**Calculated lattice parameter c, effective hole mass, lattice parameter b and band gap of crystals of space group P-1 that contain oxygen**

For 6 crystals of space group P-1 that contain oxygen, lattice parameter c, effective hole mass, lattice parameter b and band gap were computed at the LDA level using SIESTA 5.4.2 and are summarized in the table.

| crystal | c (Å) | hole mass (mₑ) | b (Å) | band gap (eV) |
|---|---|---|---|---|
| Sn5PbO8 | 7.9965 | 1.02 | 5.8860 | 1.2 |
| HfSi2GeO8 | 5.1768 | 1.58 | 5.1792 | 2.6 |
| HfSiGePbO8 | 5.4760 | 1.68 | 5.4738 | 1.0 |
| Hf2SiGeO8 | 5.3632 | 1.96 | 5.3384 | 2.7 |
| Zn3CdSe4O12 | 7.5017 | 1.98 | 5.8568 | 3.2 |
| Zr2HfTiO8 | 5.6666 | 2.15 | 5.6658 | 2.5 |

The ranking by lattice parameter b coincides with the ranking by lattice parameter c without exception. The lattice parameter b of Sn5PbO8, 5.8860 Å, is the maximum of the set. The minimum, 5.1792 Å, belongs to HfSi2GeO8. LDA generally underestimates band gaps relative to experiment.